Calculations with PBE in GPAW supplied the surface energy and mean nearest-neighbour distance shown here for 10 films with (111) faces.

| crystal | crystal structure | film | surface energy (J/m²) | mean nearest-neighbour distance (Å) |
|---|---|---|---|---|
| CdAu3(111) | Cu3Au type | 7.3 Å | 0.617 | 2.971 |
| CeO2(111) | fluorite | 6.3 Å | 0.670 | 2.322 |
| LiZn(111) | Fd-3m | 7.1 Å | 0.713 | 2.577 |
| Ag(111) | fcc | 4.8 Å | 0.717 | 2.930 |
| Cu3Au(111) | Cu3Au type | 8.8 Å | 1.056 | 2.628 |
| Pd(111) | fcc | 18.2 Å | 1.288 | 2.784 |
| Ti2Ni(111) | antifluorite | 13.5 Å | 1.406 | 2.517 |
| Ti(111) | fcc | 19.0 Å | 1.839 | 2.843 |
| Rh(111) | fcc | 4.4 Å | 1.985 | 2.652 |
| Ta(111) | bcc | 9.6 Å | 2.740 | 2.731 |

Here, surface energy and mean nearest-neighbour distance show no consistent connection. Among all entries, Ta(111) shows the highest surface energy (2.740 J/m²) and CdAu3(111) the lowest (0.617 J/m²).